Below are bulk modulus and minimum optical phonon frequency for 12 crystals that contain tungsten, as obtained from calculations with PET-MAD-S 1.6 in UPET 0.3.1.

```
crystal    structure  bulk modulus (GPa)  min. optical phonon at Γ (cm⁻¹)
WMoC        P2_12_12                 294                              102
W2MoSiC2        Amm2                 267                               91
WP           WC type                 253                              327
NbW3            Ama2                 218                              101
TaW3            Cmmm                 210                               87
TaNb2AlW4     P4/mmm                 208                              119
Ti3W3Sb2         R32                 176                               88
KWN2F         P4/mmm                 157                             −488
RbWN2F        P4/mmm                 151                             −548
WAs2            Pa-3                 150                             −124
HfWO5             Pc                  96                               30
Ta2NbWS8        P2/m                  77                               75
```

A higher minimum optical phonon frequency mostly goes with a higher bulk modulus in this table. Compared with W2MoSiC2, TaNb2AlW4 has a higher minimum optical phonon frequency (119 cm⁻¹ against 91 cm⁻¹) but a lower bulk modulus (208 GPa against 267 GPa), contrary to the tendency. Of all entries, WP shows the highest minimum optical phonon frequency (327 cm⁻¹) and RbWN2F the lowest (−548 cm⁻¹). Table note: a negative phonon frequency is an imaginary frequency. Its presence means the structure is not stable in this form. Some of these crystals exist only on paper, and calculations of this kind cannot show whether all of them can be made.